This page collects calculated values of formation energy and net spin moment per atom for 9 crystals that contain barium. All calculations were carried out in VASP 6.6.1 with PBE.

```
crystal             formation energy (eV/atom)  net moment per atom (μB)
BaRu2SnO6 (P4/mmm)                       -1.30                     0.295
Ba2ZrVS6 (P-3m1)                         -1.56                     0.055
BaNiCu9P4 (C2/m)                         -0.27                     0.000
BaIn12Ni4 (Im-3)                         -0.08                     0.000
Ba2SrMn5 (Ama2)                           0.52                     0.000
BaFeRhGe9 (C2/c)                         -0.19                     0.046
Ba2TiRuO6 (Fm-3m)                        -2.44                     0.200
BaMnCu9P4 (C2/m)                         -0.24                     0.000
BaTl6Ni3 (Cmcm)                          -0.01                     0.000
```

The formation energy is highest for Ba2SrMn5 and lowest for Ba2TiRuO6, with values of 0.52 eV/atom and -2.44 eV/atom respectively. Taken as a whole, the entries with a higher formation energy show a smaller net spin moment per atom in most cases. One departure concerns BaFeRhGe9 and BaNiCu9P4. The formation energy is -0.19 eV/atom for BaFeRhGe9 and -0.27 eV/atom for BaNiCu9P4, while the net spin moment per atom is 0.046 μB and 0.000 μB respectively, so the net spin moment per atom of BaFeRhGe9 is larger despite the higher formation energy.